**Crystals of three elements and their calculated volume per atom and density of states near the Fermi level**

Calculations with the unnamed plane-wave code at the r2SCAN+D3(BJ)-ATM level supply the volume per atom and density of states near the Fermi level of the 10 crystals of three elements assembled in the table.

| crystal | structure | volume per atom (Å³) | DOS within 0.2 eV of the Fermi level (states/eV per atom) |
|---|---|---|---|
| GaInSe3 | R32 | 23.392 | 0.116 |
| Nb2AsP | Imm2 | 16.596 | 0.157 |
| CuBiH4 | Cmmm | 11.110 | 0.176 |
| Sc5As4Se | I4/m | 20.195 | 0.211 |
| AlAgTe2 | Amm2 | 27.382 | 0.211 |
| HfTaSe4 | P2/m | 23.668 | 0.345 |
| Ti2GeC | P6_3/mmc | 13.158 | 0.380 |
| NaAlTe2 | Amm2 | 28.167 | 0.393 |
| Ti3TaGe2 | I4mm | 15.958 | 0.688 |
| Nb2SeS | P-6m2 | 16.536 | 0.693 |

The largest volume per atom in the set belongs to NaAlTe2 (28.167 Å³), and the smallest to CuBiH4 (11.110 Å³). The densities of states near the Fermi level do not follow the volumes per atom in any recognisable way across these crystals. With almost matching volumes per atom of 16.596 Å³ and 16.536 Å³, Nb2AsP and Nb2SeS nonetheless differ distinctly in density of states near the Fermi level (0.157 states/eV per atom versus 0.693 states/eV per atom).